## Defect formation energy and maximum shift of a host atom calculated for point defects in crystals that contain germanium

The following table gathers 19 point defects in crystals that contain germanium. For each of them, the defect formation energy and maximum shift of a host atom were obtained by calculation with rev-vdW-DF2 in VASP.

```
crystal      crystal structure                                              defect  defect formation energy (eV)  max. shift of a host atom (Å)
Zn3GeO4                    R3m          Zn vacancy (3-fold site), cell of 31 atoms                           0.8                           1.71
GeBiSbSe4                  R3m                   Se interstitial, cell of 29 atoms                           1.5                           1.18
GeBiSbS4                   R3m                        Ge vacancy, cell of 27 atoms                           1.1                           0.91
GeBiSbTe4                  R3m                 Te-on-Ge antisite, cell of 28 atoms                           0.9                           0.38
ScGe2SbTe5                P3m1          Ge vacancy (site 1 of 2), cell of 35 atoms                           0.5                           0.35
Ge2TeS                     R3m   Te-on-Ge antisite (6-fold site), cell of 28 atoms                           1.5                           0.31
GeSb2Te2Se2                R3m                   Li interstitial, cell of 29 atoms                          −1.0                           0.30
GeSb2Te4                   R3m         Te vacancy (next to 3 Ge), cell of 27 atoms                           2.1                           0.29
GeSe                      Pnma                        Ge vacancy, cell of 31 atoms                           1.0                           0.27
GeBi2Te2Se2                R3m   Se-on-Bi antisite (site 1 of 2), cell of 28 atoms                           1.3                           0.21
GeSb2Te3S                  R3m                         S vacancy, cell of 27 atoms                           1.5                           0.21
GeBi2Te4                  R-3m                 Bi-on-Ge antisite, cell of 28 atoms                           0.3                           0.19
SiGeO4                   P-4m2          O vacancy (next to 2 Ge), cell of 23 atoms                           3.3                           0.17
GeSn               zinc blende                   Sn interstitial, cell of 33 atoms                           2.6                           0.16
GeSb2Se4                   R3m  Ge-on-Se antisite (next to 3 Ge), cell of 28 atoms                           1.6                           0.14
Ge2BiSb3Te8                 Pm   Sb-on-Ge antisite (site 1 of 2), cell of 28 atoms                           0.3                           0.14
Sc2MnGeTe5                P3m1          Te vacancy (site 3 of 5), cell of 35 atoms                           3.2                           0.12
GeBi2Sb2Te7               P3m1   Sb-on-Bi antisite (site 1 of 2), cell of 36 atoms                           0.2                           0.07
GaGe2SbTe5                P3m1   Ga-on-Ge antisite (site 1 of 2), cell of 36 atoms                          −0.2                           0.04
```

In this set of crystals, knowing the defect formation energy tells us little about the maximum shift of a host atom. The two show no clear connection. The highest defect formation energy in the table belongs to the O vacancy in SiGeO4 (3.3 eV), the lowest to the Li interstitial in GeSb2Te2Se2 (−1.0 eV). Taking the 11 crystals that contain antimony on their own, we find a mean defect formation energy of 0.8 eV. For the remaining crystals the mean is 1.8 eV.

Here the defects carry no charge, and atoms added or removed are exchanged with the pure elements.